Crystals that contain silicon: calculated effective electron mass and mean nearest-neighbour distance

The following table contains calculated values of the effective electron mass and mean nearest-neighbour distance for 18 crystals that contain silicon. The calculations were performed in SIESTA with AM05.

| crystal | electron mass (mₑ) | mean nearest-neighbour distance (Å) |
|---|---|---|
| CdSiAs2 (I-42d) | 0.1 | 2.45 |
| Ag4SiGeS6 (P1) | 0.2 | 2.28 |
| Cu4SiGeS6 (P1) | 0.2 | 2.21 |
| In2CdSiO6 (R-3) | 0.2 | 1.92 |
| Cd2SiSnO6 (R3) | 0.2 | 1.93 |
| SnSiO4 (Pnc2) | 0.3 | 1.80 |
| Si4GeSn (C222_1) | 0.3 | 2.43 |
| Hf2SiGe3N8 (Pm) | 0.3 | 1.85 |
| SiC (wurtzite) | 0.4 | 1.89 |
| Lu2CdSiO6 (R-3) | 0.4 | 1.93 |
| HfSi2GeO8 (Cmm2) | 0.4 | 1.83 |
| CaSiO3 (cubic perovskite) | 0.4 | 1.94 |
| Na4SiGeO6 (Cm) | 0.5 | 1.90 |
| SiO2 (rutile) | 0.5 | 1.77 |
| KAlSiO4 (P31c) | 0.5 | 1.84 |
| ZrSiO4 (Cmmm) | 0.6 | 1.86 |
| SnSiO4 (C222_1) | 0.6 | 1.70 |
| ZrSi3O8 (Fmm2) | 1.4 | 1.65 |

- The data indicate that effective electron mass and mean nearest-neighbour distance tend to move in opposite directions. A larger effective electron mass is mostly accompanied by a smaller mean nearest-neighbour distance.
- The tendency is not followed by Na4SiGeO6 and SnSiO4 (Pnc2). Here Na4SiGeO6 has the larger effective electron mass, 0.5 mₑ compared with 0.3 mₑ, while its mean nearest-neighbour distance of 1.90 Å is larger than the value of 1.80 Å for SnSiO4 (Pnc2).
- Another case of this kind is found in Si4GeSn and In2CdSiO6. The effective electron mass of Si4GeSn, 0.3 mₑ, is larger than that of In2CdSiO6, 0.2 mₑ. Nevertheless, the mean nearest-neighbour distance of Si4GeSn (2.43 Å) is larger than that of In2CdSiO6 (1.92 Å).